Calculations with Quantum ESPRESSO at the RPBE level furnish the band gaps of the 9 crystals of three elements collected in the following table. Structural relaxation had been carried out in advance with PBEsol. Unlike the other columns, the mean atomic mass is fixed by the formula alone and was not calculated.

```
crystal   structure  mean atomic mass (u)  band gap (eV)
Mg2N2O7        C2/m                    17          0.363
LiNbO3       Pna2_1                    30          3.191
Ga3SbN4       P-43m                    48          0.000
BaZr3O6         R32                    51          0.000
Zn4CdS5         R3m                    53          1.821
Fe5Co4Ni     P4/mmm                    57          0.000
Ga2AsP          R3m                    61          1.126
CaCd2P2       P-3m1                    65          1.056
Zr2MoC     P6_3/mmc                    73          0.000
```

As far as these crystals are concerned, the band gap and the mean atomic mass seem to vary independently.